Crystals that contain zirconium: mean nearest-neighbour distance and maximum zone-centre phonon frequency without LO shift

Below, 11 crystals that contain zirconium are compared by their mean nearest-neighbour distance and maximum zone-centre phonon frequency without LO shift. Every entry is a calculated result, obtained with SevenNet-l3i5 in SevenNet 0.13.0.

| crystal | structure | mean nearest-neighbour distance (Å) | max. phonon at Γ, no LO shift (cm⁻¹) |
|---|---|---|---|
| ZrNb2Pb3O9 | P4/mmm | 2.2321 | 567 |
| ZrHfVN3 | Imm2 | 2.1648 | 536 |
| Sr2ZrHfO6 | I4/m | 2.1982 | 794 |
| ZrSeO | P2_13 | 2.3204 | 526 |
| CsZr2BiO6 | P4/mmm | 2.2624 | 729 |
| Mg2ZrTiO6 | Fm-3m | 2.1192 | 927 |
| ZrHf2TiN4 | I-4m2 | 2.2303 | 537 |
| ZrMoSe8 | P422 | 2.5747 | 221 |
| NaLaZr2O6 | I-42m | 2.2051 | 786 |
| Mg3ZrSn2O9 | P-3m1 | 2.0688 | 890 |
| ZrHfNb2MoN5 | Imm2 | 2.2038 | 526 |

In general, the maximum zone-centre phonon frequency without LO shift falls as the mean nearest-neighbour distance rises, though not in every case. The tendency does not hold for CsZr2BiO6 and ZrHfNb2MoN5. Of the two, CsZr2BiO6 has the larger mean nearest-neighbour distance, at 2.2624 Å compared with 2.2038 Å. Its maximum zone-centre phonon frequency without LO shift, however, is higher: 729 cm⁻¹ compared with 526 cm⁻¹. NaLaZr2O6 and ZrHfVN3 likewise do not follow the tendency. With 2.2051 Å, NaLaZr2O6 has a larger mean nearest-neighbour distance than ZrHfVN3, which reaches 2.1648 Å. The maximum zone-centre phonon frequency without LO shift of NaLaZr2O6 is nonetheless higher, at 786 cm⁻¹ against 536 cm⁻¹. The mean nearest-neighbour distance ranges from 2.0688 Å for Mg3ZrSn2O9 to 2.5747 Å for ZrMoSe8.